Below are 11 crystals with the rock-salt structure. We calculated their elastic constant C12 and lattice parameter a with SevenNet-0, using SevenNet.

\begin{tabular}{lrr}
\hline
crystal & C12 (GPa) & a (Å) \\
\hline
WC & 326.28 & 4.3938 \\
CdO & 106.33 & 4.7837 \\
VSi & 48.03 & 4.9017 \\
TaGe & 52.37 & 5.1799 \\
GeS & -1.14 & 5.4481 \\
ScAs & 53.09 & 5.4936 \\
ZrGe & 52.64 & 5.5072 \\
YP & 42.95 & 5.6793 \\
RbF & 15.80 & 5.7268 \\
GeTe & 4.29 & 6.0082 \\
PbSe & 13.48 & 6.2229 \\
\hline
\end{tabular}

Compare the elastic constant C12 and lattice parameter a columns. Mostly, where the elastic constant C12 is higher, the lattice parameter a is smaller. Take ScAs and VSi. The elastic constant C12 of ScAs is higher (53.09 GPa vs. 48.03 GPa), but its lattice parameter a is larger (5.4936 Å vs. 4.9017 Å). This goes against the trend.